## Maximum atomic spin moment and gap between filled and empty levels across a set of point defects in crystals that contain indium

For 13 point defects in crystals that contain indium we list here the maximum atomic spin moment and gap between filled and empty levels, which were obtained from calculations with r2SCAN, carried out in VASP 6.6.1.

```
crystal	crystal structure	defect	max. spin moment of an atom (μB)	gap between filled and empty levels (eV)
AlInO3	R32	N-doped, cell of 40 atoms	0.54	1.39
Al2InN3	Cm	far pair of C dopants, cell of 36 atoms	0.32	0.38
Ga3InSe4	–	Zn-doped, sheet, cell of 32 atoms	0.14	0.35
Mg2InSbN4	Pmn2_1	Au-doped, cell of 32 atoms	0.29	0.31
AlGa3In2N6	P3m1	In vacancy (site 1 of 2), cell of 35 atoms	0.54	0.20
In2Ge2O7	Fd-3m	B-doped, cell of 44 atoms	0.39	0.08
Y2ScInN4	Cm	25% Ba	0.29	0.06
AlGa2InAs4	R3m	Ru-doped, cell of 48 atoms	0.62	0.00
GaInTe2	I4/mcm	Mn-doped, cell of 32 atoms	4.77	0.00
GaInN2	R3m	C-doped, cell of 28 atoms	0.24	0.00
In2O3	R-3c	Pd-doped, cell of 30 atoms	0.63	0.00
InAgSe2	I-42d	Se-on-Ag antisite, cell of 32 atoms	0.36	0.00
GaInCu2O4	Pmma	Cu vacancy (site 2 of 2), cell of 31 atoms	0.18	0.00
```

In this table the maximum atomic spin moment does not follow the gap between filled and empty levels in any evident manner. Of the crystals listed, Mn-doped GaInTe2 has the largest maximum atomic spin moment, 4.77 μB, and Zn-doped Ga3InSe4 the smallest, at 0.14 μB.